**Crystals that contain cadmium compared by minimum direct gaps**

Using VASP 6.6.1 with HSEsol, we obtained the minimum direct gaps of 12 crystals that contain cadmium, listed in the table below. All crystals entered the calculations in structures previously relaxed with PBEsol. The mean atomic mass is not a result of the calculations. It follows directly from the formula.

\begin{tabular}{lrr}
\hline
crystal & minimum direct gap (eV) & mean atomic mass (u) \\
\hline
CdHg2Te3 (P3m1) & 0.234 & 149.40 \\
Cd2TeS (P3m1) & 0.841 & 96.12 \\
SrCd2As2 (P-3m1) & 0.933 & 92.46 \\
Cd2TeSe (P3m1) & 0.975 & 107.85 \\
CdPb2SeS2 (P3m1) & 1.018 & 111.65 \\
CdPdP4 (Pc) & 1.071 & 57.12 \\
ZnCdO2 (P3m1) & 1.365 & 52.45 \\
CdTe (P6\_3mc) & 1.480 & 120.00 \\
Zn3CdO4 (P3m1) & 1.586 & 46.57 \\
ZnCdSe2 (P3m1) & 1.655 & 83.93 \\
CdTiO3 (R-3) & 4.720 & 41.65 \\
SrCdF4 (R-3m) & 6.663 & 46.00 \\
\hline
\end{tabular}

The minimum direct gap and the mean atomic mass tend to move in opposite directions. Where the minimum direct gap is larger, the mean atomic mass is mostly lower. CdTe and SrCd2As2 go against this tendency. CdTe has the larger minimum direct gap (1.480 eV against 0.933 eV), yet its mean atomic mass, 120.00 u, is higher than that of SrCd2As2, 92.46 u. The minimum direct gap spans from 0.234 eV for CdHg2Te3 to 6.663 eV for SrCdF4.